## Elastic constant C44, density of states near the Fermi level and elastic constant C33 across crystals of space group P4/nmm

The table below lists the elastic constant C44, density of states near the Fermi level and elastic constant C33 of 10 crystals of space group P4/nmm, all calculated with PBEsol in the unnamed plane-wave code.

\begin{tabular}{lrrr}
\hline
crystal & C44 (GPa) & DOS within 0.2 eV of the Fermi level (states/eV per atom) & C33 (GPa) \\
\hline
BaCuTe2 & 13.22 & 0.2 & 67.9 \\
ThSb2 & 22.96 & 0.4 & 108.3 \\
LaPdSb2 & 32.05 & 0.7 & 96.6 \\
ThSbTe & 35.20 & 0.5 & 124.4 \\
ThSbSe & 38.26 & 0.4 & 155.1 \\
ThSbS & 42.61 & 0.5 & 179.2 \\
ThAl2Au2 & 65.56 & 0.4 & 170.1 \\
ThCu2Si2 & 93.89 & 0.3 & 192.9 \\
MoSiAs & 94.64 & 0.6 & 309.4 \\
TiNbN2 & 121.03 & 0.4 & 676.6 \\
\hline
\end{tabular}

- Elastic constant C44 and elastic constant C33 tend to move together here. The crystals with a higher elastic constant C44 mostly show a higher elastic constant C33.
- Compare LaPdSb2 and ThSb2: LaPdSb2 has an elastic constant C44 of 32.05 GPa and ThSb2 one of 22.96 GPa, so LaPdSb2 has the higher elastic constant C44. Its elastic constant C33 is lower, though: 96.6 GPa for LaPdSb2, 108.3 GPa for ThSb2.
- Going down the group in ThSbS 42.61 GPa, ThSbSe 38.26 GPa, ThSbTe 35.20 GPa, the elastic constant C44 falls at each step.
- The elastic constant C44 runs from 13.22 GPa for BaCuTe2 up to 121.03 GPa for TiNbN2.